Below are 11 point defects in crystals that contain silicon. The substitution energy and maximum gap near the Fermi level shown for them are PBEsol results from CP2K.

| crystal | crystal structure | defect | substitution energy (eV) | max. gap near the Fermi level (eV) |
|---|---|---|---|---|
| SiO2 | P3_221 | Se-doped, cell of 27 atoms | 7.848 | 4.053 |
| Si3GeO8 | Immm | Ga-doped, cell of 36 atoms | 4.253 | 3.450 |
| Y2Si2O7 | C2/m | Bi-doped, cell of 33 atoms | 7.997 | 2.795 |
| Si5GeN8 | R-3m | C-doped, cell of 28 atoms | 3.880 | 1.381 |
| ZrSiO4 | I4_1/a | V-doped, cell of 24 atoms | 5.224 | 1.002 |
| Zr3SiGe2N8 | Imm2 | Bi-doped, cell of 28 atoms | 7.429 | 0.642 |
| SiC | R3m | As-doped, cell of 40 atoms | 4.163 | 0.466 |
| Si5Ge3 | R3m | Sb-doped, cell of 32 atoms | 1.085 | 0.413 |
| Si7Ge | R3m | Ga-doped, cell of 32 atoms | 0.583 | 0.370 |
| Si3Ge | R3 | Ga-doped, cell of 24 atoms | 0.405 | 0.335 |
| Si | diamond | Mo-doped, cell of 54 atoms | 3.303 | 0.206 |

In the table, Se-doped SiO2 has the largest maximum gap near the Fermi level. That value is 4.053 eV. At the other end sits Mo-doped Si, with 0.206 eV. The substitution energy and the maximum gap near the Fermi level tend to move together. A higher substitution energy usually comes with a larger maximum gap near the Fermi level. There can be exceptions. Bi-doped Zr3SiGe2N8 and Ga-doped Si3GeO8 break the pattern. The substitution energy of Bi-doped Zr3SiGe2N8 is higher: 7.429 eV against 4.253 eV. But its maximum gap near the Fermi level is smaller: 0.642 eV against 3.450 eV. Here is another exception. Mo-doped Si has the higher substitution energy, 3.303 eV against 0.583 eV for Ga-doped Si7Ge. Still, its maximum gap near the Fermi level is smaller: 0.206 eV against 0.370 eV. 4 of the crystals contain oxygen. Their average maximum gap near the Fermi level comes to 2.825 eV. The other crystals average 0.545 eV. The defects carry no charge. Their energies are given for exchange of atoms with the pure elements.